## Crystals of two elements: calculated density of states near the Fermi level and Fermi velocity

We begin with a table of 10 crystals of two elements. It shows the density of states near the Fermi level and Fermi velocity of each crystal, calculated in VASP with PBE. Before these calculations were made, the structures were relaxed with LDA.

```
crystal   structure  DOS within 0.2 eV of the Fermi level (states/eV per atom)  mean Fermi velocity (×10⁵ m/s)
MoP       NiAs type                                                      0.417                            6.12
BaSi2        P6/mmm                                                      0.549                            5.70
Al3Co    Cu3Au type                                                      0.356                            5.57
CoGe      NiAs type                                                      0.531                            5.24
TiMo           Cmmm                                                      1.075                            4.94
AlW3          Fm-3m                                                      0.800                            4.87
TiW3           P2/m                                                      0.854                            4.32
NiSe      NiAs type                                                      0.602                            4.31
MnFe3         P-6m2                                                      1.171                            3.28
TiMo           Cmme                                                      1.361                            3.04
```

The density of states near the Fermi level ranges from 0.356 states/eV per atom for Al3Co to 1.361 states/eV per atom for TiMo (Cmme). The table suggests an inverse connection between density of states near the Fermi level and Fermi velocity. Crystals with a higher density of states near the Fermi level usually show a lower Fermi velocity. Not every crystal fits this picture. For TiMo (Cmmm) the density of states near the Fermi level is 1.075 states/eV per atom, which is higher than the 0.602 states/eV per atom of NiSe, but for NiSe the Fermi velocity is 4.31 ×10⁵ m/s, and that of TiMo (Cmmm), 4.94 ×10⁵ m/s, is higher. If we separate the 3 crystals that contain titanium from the rest, we find an average density of states near the Fermi level of 1.097 states/eV per atom for this group and 0.632 states/eV per atom for the remaining crystals.